Calculated gap between filled and empty levels and maximum atomic spin moment for point defects in crystals that contain selenium

Listed are 16 point defects in crystals that contain selenium. For each, gap between filled and empty levels and maximum atomic spin moment were calculated with PBE0, using VASP 6.6.1. Structure relaxation was carried out with PBE+D3(BJ) prior to the calculations reported here.

```json
[
  {"crystal": "W2TeSe3", "crystal structure": "P3m1", "defect": "Sb-doped, cell of 36 atoms", "gap between filled and empty levels (eV)": 0.7, "max. spin moment of an atom (μB)": 0.114},
  {"crystal": "Sn2SeS3", "crystal structure": "P3m1", "defect": "N-doped, cell of 36 atoms", "gap between filled and empty levels (eV)": 1.8, "max. spin moment of an atom (μB)": 0.602},
  {"crystal": "Al4Se3S", "crystal structure": "P3m1", "defect": "Fe-doped, cell of 32 atoms", "gap between filled and empty levels (eV)": 1.5, "max. spin moment of an atom (μB)": 3.242},
  {"crystal": "WSeS", "crystal structure": "P-6m2", "defect": "25% V", "gap between filled and empty levels (eV)": 0.9, "max. spin moment of an atom (μB)": 1.145},
  {"crystal": "BiSbSe3", "crystal structure": "R3m", "defect": "Sb vacancy, cell of 34 atoms", "gap between filled and empty levels (eV)": 0.9, "max. spin moment of an atom (μB)": 0.048},
  {"crystal": "WMoSeS3", "crystal structure": "P3m1", "defect": "Fe-doped, cell of 24 atoms", "gap between filled and empty levels (eV)": 0.7, "max. spin moment of an atom (μB)": 2.990},
  {"crystal": "MoTeSe", "crystal structure": "Pmma", "defect": "In-doped, cell of 24 atoms", "gap between filled and empty levels (eV)": 0.0, "max. spin moment of an atom (μB)": 0.294},
  {"crystal": "Sn3SeS5", "crystal structure": "P3m1", "defect": "As-doped, cell of 36 atoms", "gap between filled and empty levels (eV)": 0.0, "max. spin moment of an atom (μB)": 0.273},
  {"crystal": "Ga3InSe4", "crystal structure": "P3m1", "defect": "In vacancy, cell of 31 atoms", "gap between filled and empty levels (eV)": 0.0, "max. spin moment of an atom (μB)": 0.231},
  {"crystal": "MoSeS", "crystal structure": "P3m1", "defect": "25% V", "gap between filled and empty levels (eV)": 0.4, "max. spin moment of an atom (μB)": 1.113},
  {"crystal": "ZrSe2", "crystal structure": "CdI2 type", "defect": "Se vacancy, cell of 26 atoms", "gap between filled and empty levels (eV)": 1.2, "max. spin moment of an atom (μB)": 0.224},
  {"crystal": "Bi2Sb4Te7Se2", "crystal structure": "Cm", "defect": "Sb vacancy (site 3 of 4), cell of 29 atoms", "gap between filled and empty levels (eV)": 0.7, "max. spin moment of an atom (μB)": 0.221},
  {"crystal": "Mo2SeS3", "crystal structure": "P3m1", "defect": "Br-doped, cell of 24 atoms", "gap between filled and empty levels (eV)": 0.0, "max. spin moment of an atom (μB)": 0.275},
  {"crystal": "SbSeI", "crystal structure": "Pnma", "defect": "Se-on-I antisite, cell of 36 atoms", "gap between filled and empty levels (eV)": 0.9, "max. spin moment of an atom (μB)": 0.359},
  {"crystal": "W2SeS3", "crystal structure": "Pmn2_1", "defect": "I-doped, cell of 24 atoms", "gap between filled and empty levels (eV)": 0.0, "max. spin moment of an atom (μB)": 0.260},
  {"crystal": "WMoSe4", "crystal structure": "P-6m2", "defect": "6.25% Cl, +0.75% biaxial strain in the (0001) plane", "gap between filled and empty levels (eV)": 0.0, "max. spin moment of an atom (μB)": 0.303}
]
```

The largest value of maximum atomic spin moment belongs to Fe-doped Al4Se3S (3.242 μB), the smallest to the Sb vacancy in BiSbSe3 (0.048 μB). Across the listed crystals, gap between filled and empty levels and maximum atomic spin moment vary without a clear connection. For the 8 entries that contain sulfur, the mean maximum atomic spin moment is 1.238 μB. It is 0.224 μB for all other entries.